Calculated values of band gap, mean nearest-neighbour distance and energy above the bulk are given below for 6 sheets that contain phosphorus. All calculations used r2SCAN+rVV10 and were run in the unnamed plane-wave code.

| crystal | form | band gap (eV) | mean nearest-neighbour distance (Å) | energy above the bulk (J/m²) |
|---|---|---|---|---|
| WPI | single layer | 0.000 | 2.56 | 0.969 |
| AgBiP2Se6 | single layer | 1.841 | 2.33 | 0.267 |
| VCrP2Se8 | 2 layers | 0.332 | 2.26 | 0.286 |
| MnPS3 | 2 layers | 0.802 | 2.15 | 0.269 |
| AgBP2S6 | 2 layers | 1.432 | 2.04 | 0.241 |
| BP | 3 layers | 0.401 | 1.85 | 0.335 |

The highest energy above the bulk belongs to WPI (0.969 J/m²) and the lowest to AgBP2S6 (0.241 J/m²). Crystals whose energy above the bulk is higher mostly show a smaller band gap. Compare AgBiP2Se6 with AgBP2S6: energy above the bulk 0.267 J/m² against 0.241 J/m², band gap 1.841 eV against 1.432 eV. Here the higher energy above the bulk comes with a larger band gap, contrary to the tendency.